Computed Poisson's ratio, density and Young's modulus for a set of crystals that contain aluminium

The following table gathers calculated values of the Poisson's ratio, density and Young's modulus for 6 crystals that contain aluminium. All of them come from LDA calculations carried out in Quantum ESPRESSO 7.5.

| crystal | structure | Poisson's ratio | density (g/cm³) | Young's modulus (GPa) |
|---|---|---|---|---|
| Li2Al2SiGe | P-4m2 | 0.176 | 2.78 | 129.35 |
| TiAlN2 | P4/mmm | 0.215 | 4.89 | 497.28 |
| AlBP2 | P-4m2 | 0.234 | 2.69 | 191.43 |
| AlRu | CsCl type | 0.280 | 8.24 | 307.29 |
| TiAlCu2 | Heusler | 0.319 | 6.57 | 178.18 |
| HfAlCu2 | Heusler | 0.341 | 9.89 | 155.50 |

There is a general tendency for the density to be higher where the Poisson's ratio is higher. Compare AlBP2 with Li2Al2SiGe. Although AlBP2 has the higher Poisson's ratio (0.234 versus 0.176), its density of 2.69 g/cm³ is lower than that of Li2Al2SiGe, which is 2.78 g/cm³. In this set, no crystal exceeds HfAlCu2 in density (9.89 g/cm³), and none falls below AlBP2 (2.69 g/cm³).